Below are change in volume per atom and distance to the site's neighbours for 14 carbon-doped crystals. All numbers come from r2SCAN calculations run in VASP 6.6.1.

| crystal | crystal structure | defect | change in volume (%) | mean distance to neighbours (Å) |
|---|---|---|---|---|
| SiGe7 | Amm2 | C-doped, cell of 32 atoms | −3.8 | 2.089 |
| Ga3AlAs4 | P3m1 | C-doped, cell of 32 atoms | −3.6 | 2.060 |
| Si | R-3 | C-doped, cell of 32 atoms | −3.6 | 2.004 |
| Si9Ge | I-4 | C-doped, cell of 40 atoms | −3.4 | 2.000 |
| Au2P3 | C2/m | C-doped, cell of 30 atoms | −2.6 | 1.802 |
| MoP | WC type | C-doped, cell of 36 atoms | −1.5 | 2.349 |
| VB2 | P6/mmm | C-doped, cell of 24 atoms | −0.4 | 1.671 |
| Cu3N | ReO3 type | C-doped, cell of 32 atoms | 0.1 | 1.890 |
| W4MoN5 | P-6m2 | C-doped, cell of 40 atoms | 0.3 | 2.180 |
| Ta5NbN6 | Pmm2 | C-doped, cell of 24 atoms | 0.5 | 2.224 |
| InAlN2 | P3m1 | C-doped, cell of 36 atoms | 0.6 | 2.047 |
| Ti2N | P4_2/mnm | C-doped, cell of 24 atoms | 0.8 | 2.102 |
| Ga4InN5 | I-4 | C-doped, cell of 30 atoms | 0.8 | 1.985 |
| MgSnN2 | R3m | C-doped, cell of 28 atoms | 1.2 | 2.147 |

At 2.349 Å, the distance to the site's neighbours of C-doped MoP is the largest in the set, while C-doped VB2 sits at the bottom with 1.671 Å. For these entries, change in volume per atom and distance to the site's neighbours appear unrelated.